The following table covers 9 crystals of four elements. It shows their calculated formation energies, obtained with PBEsol in SIESTA 5.4.2. Keep in mind that the mean atomic mass is fixed by the formula. It is not an outcome of the calculations.

```
crystal,structure,mean atomic mass (u),formation energy (eV/atom)
ZnIn2GeO6,I4/m,46.36,-1.43
ZrCo6Si2Ge4,P-6m2,60.89,-0.48
CsRbW4O12,F-43m,63.65,-2.29
Ga5SbAs4P2,R3,69.33,-0.14
Ca2In2SbAs,P4mm,84.41,-0.57
CsRbCuBr4,I-4m2,85.93,-1.28
MnHgSeS,R3m,91.64,-0.39
CaZnCdSb2,P3m1,92.28,-0.38
In6Co2CuAu3,P2/m,121.77,0.02
```

Of all the crystals here, In6Co2CuAu3 has the highest formation energy, with 0.02 eV/atom. The lowest formation energy is found for CsRbW4O12, with −2.29 eV/atom. Most crystals with a higher mean atomic mass also have a higher formation energy. This is a tendency, not a strict rule. Not every pair fits. Compare CsRbCuBr4 (mean atomic mass 85.93 u, formation energy −1.28 eV/atom) with ZrCo6Si2Ge4 (mean atomic mass 60.89 u, formation energy −0.48 eV/atom). The mean atomic mass is higher for CsRbCuBr4, and yet the formation energy is lower.